Below are 18 magnesium vacancies. Their outward shift of the neighbours and defect formation energy come from PET-OMat-S calculations carried out in UPET.

| crystal | crystal structure | defect | mean outward shift of neighbours (Å) | defect formation energy (eV) |
|---|---|---|---|---|
| MgTe | wurtzite | Mg vacancy, cell of 35 atoms | −0.16 | 1.604 |
| Mg5Hg3 | P6_3/mcm | Mg vacancy (5-fold site), cell of 31 atoms | −0.07 | 0.899 |
| Mg5Ge | R32 | Mg vacancy (next to 3 Ge and 9 Mg), cell of 23 atoms | −0.05 | 0.406 |
| MgCuSi | P-62m | Mg vacancy, cell of 26 atoms | −0.05 | 1.375 |
| MgCdHgSe3 | P3m1 | Mg vacancy, cell of 23 atoms | −0.04 | 4.470 |
| Mg7Al | P-6m2 | Mg vacancy (site 3 of 3), cell of 47 atoms | −0.03 | 0.682 |
| MgAl2S4 | spinel | Mg vacancy, cell of 27 atoms | 0.04 | 5.021 |
| MgS | P6_3mc | Mg vacancy (site 3 of 4), cell of 63 atoms | 0.10 | 2.409 |
| MgO | P6_3/mmc | Mg vacancy, cell of 31 atoms | 0.11 | 8.071 |
| Mg4SiSnO8 | P2/m | Mg vacancy (5-fold site), cell of 27 atoms | 0.16 | 7.154 |
| MgF2 | rutile | Mg vacancy, cell of 23 atoms | 0.16 | 12.603 |
| Mg6ZnCdO8 | P4/mmm | Mg vacancy (site 1 of 3), cell of 31 atoms | 0.17 | 6.948 |
| MgSiN2 | Pna2_1 | Mg vacancy, cell of 31 atoms | 0.17 | 5.931 |
| MgZnO2 | R-3m | Mg vacancy, cell of 27 atoms | 0.18 | 6.892 |
| Mg2SiSnN4 | I-4 | Mg vacancy (site 1 of 2), cell of 31 atoms | 0.23 | 6.139 |
| Mg4NbAlO8 | I-4 | Mg vacancy, cell of 27 atoms | 0.24 | 7.772 |
| Mg2Zn3O5 | R3m | Mg vacancy (site 1 of 2), cell of 29 atoms | 0.27 | 8.046 |
| Sr3Mg3N4 | P2/m | Mg vacancy (10-fold site), cell of 29 atoms | 0.30 | 3.262 |

Of all entries, the Mg vacancy in Sr3Mg3N4 has the largest outward shift of the neighbours (0.30 Å) and the Mg vacancy in MgTe has the smallest (−0.16 Å). Crystals with a higher defect formation energy mostly have a larger outward shift of the neighbours as well. The tendency does not hold for the Mg vacancy in MgO and the Mg vacancy in Sr3Mg3N4. Although the Mg vacancy in MgO has the higher defect formation energy, 8.071 eV compared with 3.262 eV, its outward shift of the neighbours of 0.11 Å is smaller than the 0.30 Å of the Mg vacancy in Sr3Mg3N4. Another exception is the Mg vacancy in MgF2 compared with the Mg vacancy in Mg2SiSnN4. Although the Mg vacancy in MgF2 has the higher defect formation energy, 12.603 eV against 6.139 eV for the Mg vacancy in Mg2SiSnN4, it has a smaller outward shift of the neighbours: 0.16 Å against 0.23 Å.

Only neutral defects appear, and their energies are taken relative to the pure elements.